For 12 crystals that contain phosphorus, the mean nearest-neighbour distance and density given in the table were obtained from MACE-MPA-0+D3(BJ) calculations performed with MACE 0.3.16. The mean atomic mass requires no calculation, as it is fixed by the chemical formula.

```
crystal      structure  mean nearest-neighbour distance (Å)  density (g/cm³)  mean atomic mass (u)
GaInP6O18           P1                               1.5616            3.287                    25
InPO4         I4_1/amd                               1.6643            5.181                    35
Ca3P2O8           R-3m                               1.7224            3.434                    24
B6P5N             P31m                               1.8276            2.984                    19
GaBP2              R3m                               2.0566            3.868                    36
Al2PN            P-6m2                               2.1000            2.619                    25
GaBSbP            P3m1                               2.1562            5.029                    58
AlGa2P3           P3m1                               2.3560            3.548                    43
Al3In3As2P4         Cm                               2.4227            4.084                    58
MgZnPI            P3m1                               2.4308            3.888                    62
GaIn5As3P3          Pm                               2.5291            5.067                    80
In4Sb2AsP         P3m1                               2.6767            5.442                   101
```

The highest density in the table is found for In4Sb2AsP, at 5.442 g/cm³, and the lowest for Al2PN, at 2.619 g/cm³. The mean atomic mass and the density tend to increase together, so that crystals whose mean atomic mass is higher mostly show a higher density. Not all pairs follow the trend. For MgZnPI, the mean atomic mass is higher than for InPO4 (62 u against 35 u), while the density of MgZnPI (3.888 g/cm³) is lower than that of InPO4 (5.181 g/cm³). Despite heavier atoms, MgZnPI is less dense than InPO4. The reason is its larger volume per atom, 26.436 Å³ compared with 11.206 Å³ for InPO4.